## Calculated effective electron mass and mean nearest-neighbour distance for crystals of space group R-3c

The effective electron mass and mean nearest-neighbour distance given below for 8 crystals of space group R-3c come from calculations with PBE in CP2K 2026.2.

| crystal | electron mass (mₑ) | mean nearest-neighbour distance (Å) |
|---|---|---|
| YScO3 | 0.667 | 2.1146 |
| In2O3 | 0.126 | 2.1670 |
| CdCO3 | 0.563 | 1.5114 |
| LiZn3SbO6 | 0.202 | 2.0113 |
| YGaO3 | 0.487 | 2.0424 |
| Ga2O3 | 0.199 | 1.9609 |
| LaAlO3 | 0.669 | 2.0404 |
| Al2O3 | 0.374 | 1.8749 |

Sorting the crystals by mean nearest-neighbour distance gives no clear ordering of the effective electron mass. The effective electron mass drops steadily along Al2O3 0.374 mₑ, Ga2O3 0.199 mₑ, In2O3 0.126 mₑ, as one element is replaced by the next heavier member of its group.